# Crystals of space group R3m: density of states near the Fermi level, density and mean nearest-neighbour distance

Below are 9 crystals of space group R3m with their density of states near the Fermi level, density and mean nearest-neighbour distance. The values come from PBE+D3(BJ) calculations in CP2K 2026.2. The mean atomic mass is fixed by the formula and is not an output of the calculations.

| crystal | DOS within 0.2 eV of the Fermi level (states/eV per atom) | density (g/cm³) | mean atomic mass (u) | mean nearest-neighbour distance (Å) |
|---|---|---|---|---|
| Ga2PN | 0.08 | 4.84 | 46.11 | 2.0785 |
| In2PN | 0.12 | 5.53 | 68.66 | 2.2867 |
| GeSn | 0.15 | 5.30 | 95.67 | 2.6397 |
| Cd2SbCl | 0.19 | 4.78 | 95.51 | 2.7779 |
| Ga3In2Bi2As3 | 0.19 | 6.21 | 108.15 | 2.6189 |
| Cd2BiCl | 0.20 | 5.60 | 117.31 | 2.8380 |
| GeSnCS | 0.28 | 4.93 | 58.85 | 2.2248 |
| AlAgAu5Sn | 0.29 | 14.40 | 154.80 | 2.7597 |
| GeSnSeC | 0.41 | 5.25 | 70.58 | 2.2517 |

At 14.40 g/cm³, the density of AlAgAu5Sn is the highest in the table. That of Cd2SbCl, 4.78 g/cm³, is the lowest. Crystals with a higher density mostly have a higher mean atomic mass as well. The tendency does not hold for In2PN and Cd2SbCl. Although In2PN has the higher density of the two (5.53 g/cm³, 4.78 g/cm³), its mean atomic mass of 68.66 u is lower than the 95.51 u of Cd2SbCl. The volume per atom of Cd2SbCl is 33.203 Å³, compared with 20.619 Å³ for In2PN. This larger volume outweighs its heavier atoms, so Cd2SbCl is the less dense. In2PN (5.53 g/cm³) and Cd2BiCl (5.60 g/cm³) are close in density. Their mean atomic masses, 68.66 u and 117.31 u, are not.